### Crystals that contain silicon: minimum direct gaps

For 12 crystals that contain silicon, minimum direct gaps were computed with PBE, using ABINIT, and are collected below. Before these calculations, all crystal structures had been relaxed with PBEsol. For reference, the mean atomic mass is read off the formula rather than calculated.

| crystal | minimum direct gap (eV) | mean atomic mass (u) |
|---|---|---|
| Si3SnO8 (C2) | 3.611 | 28 |
| SiGe (Imm2) | 0.438 | 50 |
| TiSi3O8 (C2/m) | 1.786 | 22 |
| Si9Sn (I-4m2) | 0.279 | 37 |
| SiGe (wurtzite) | 0.467 | 50 |
| ZnSiO3 (Cm) | 1.238 | 28 |
| SiC (zinc blende) | 4.575 | 20 |
| Si3N4 (P31c) | 4.774 | 20 |
| Si2Ge (P-3m1) | 0.991 | 43 |
| SiO2 (Ima2) | 5.895 | 20 |
| Si2SnO6 (C222) | 3.347 | 30 |
| SiO2 (Pna2_1) | 5.747 | 20 |

At the top of the range sits SiO2 (Ima2), with a minimum direct gap of 5.895 eV. Si9Sn is at the bottom with 0.279 eV. Crystals with a larger minimum direct gap tend to have a lower mean atomic mass, though not in every case. An exception is SiGe (wurtzite) against Si9Sn. Its minimum direct gap is larger (0.467 eV against 0.279 eV), yet its mean atomic mass is higher (50 u against 37 u). Mean minimum direct gap: 0.632 eV for the 3 crystals that contain germanium, 3.472 eV for all others.